Elastic constant C13, minimum optical phonon frequency and shear modulus in a set of crystals that contain aluminium

Below are elastic constant C13, minimum optical phonon frequency and shear modulus for 7 crystals that contain aluminium. They come from calculations with PBEsol, carried out in VASP.

| crystal | structure | C13 (GPa) | min. optical phonon at Γ (cm⁻¹) | shear modulus (GPa) |
|---|---|---|---|---|
| AlInB2N4 | P-4m2 | 165 | 132.46 | 140 |
| ScAlIn2N4 | R3m | 100 | 104.03 | 118 |
| Al4CN2O | I-42m | 140 | 299.42 | 99 |
| HfAl | P4/mmm | 88 | 230.61 | 66 |
| Al3Ag | R-3m | 78 | 86.10 | 34 |
| Al4Bi2SbAs | P-42m | 39 | 42.40 | 27 |
| AlInCu2S4 | P-3m1 | 55 | 17.63 | 17 |

Of all entries, Al4CN2O shows the highest minimum optical phonon frequency (299.42 cm⁻¹) and AlInCu2S4 the lowest (17.63 cm⁻¹). There is a tendency for minimum optical phonon frequency and elastic constant C13 to go up together, with some exceptions. The tendency does not hold for Al4CN2O and AlInB2N4. Although Al4CN2O has the higher minimum optical phonon frequency, 299.42 cm⁻¹ compared with 132.46 cm⁻¹, its elastic constant C13 of 140 GPa is lower than the 165 GPa of AlInB2N4.